What follows is a table of maximum atomic spin moment, formation energy and band gap on the k-point mesh for 19 crystals that contain indium, computed with PBE+U in VASP 6.6.1. Gaps under 0.1 eV are given as zero.

| crystal | structure | max. spin moment of an atom (μB) | formation energy (eV/atom) | gap on the k-point mesh (eV) |
|---|---|---|---|---|
| Cr2In2Tl2O7 | P-3m1 | 1.78 | −1.49 | 0.00 |
| Sc2V3InO9 | P6_3cm | 1.84 | −2.81 | 1.24 |
| KV2InF10 | Pmma | 1.90 | −3.08 | 2.68 |
| V3Ga2InO9 | P2_1 | 1.93 | −2.20 | 0.82 |
| SrMnInO4 | Pnma | 2.17 | −1.96 | 0.73 |
| AlInCo4O7 | P6_3/mmc | 2.68 | −1.83 | 0.96 |
| KInCoF6 | Imma | 2.80 | −2.74 | 2.42 |
| Ba2InCoO5 | Imma | 2.86 | −2.34 | 1.63 |
| V2In3Co3O14 | Cm | 2.99 | −1.69 | 0.48 |
| MnIn2O5 | Cmc2_1 | 3.24 | −1.84 | 0.30 |
| Ga2InFe3O9 | Cmcm | 4.24 | −1.87 | 1.66 |
| Zn4InFeO7 | P6_3/mmc | 4.32 | −1.79 | 0.89 |
| Rb2InFeF6 | Fm-3m | 4.38 | −2.70 | 1.94 |
| Eu2In8Ni | P4/mmm | 6.72 | −0.30 | 0.00 |
| Gd2InPd2 | P4/mbm | 6.93 | −0.81 | 0.00 |
| Gd2In9Ru5 | I4/mmm | 6.95 | −0.10 | 0.00 |
| Gd2In6Cd2Pt | P4/mmm | 6.95 | −0.43 | 0.00 |
| Gd2In9Ni3 | Cmcm | 6.99 | −0.24 | 0.00 |
| GdLu4In4Pd2 | Pbam | 7.05 | −0.69 | 0.00 |

The highest formation energy in the table belongs to Gd2In9Ru5 at −0.10 eV/atom, and the lowest to KV2InF10 at −3.08 eV/atom. By and large, the formation energy is lower for crystals whose band gap on the k-point mesh is larger.

AlInCo4O7 goes against this: its band gap on the k-point mesh is larger than that of SrMnInO4 (0.96 eV against 0.73 eV), yet its formation energy is higher, −1.83 eV/atom against −1.96 eV/atom. The 5 crystals that contain gadolinium have a mean formation energy of −0.45 eV/atom, the others one of −2.05 eV/atom.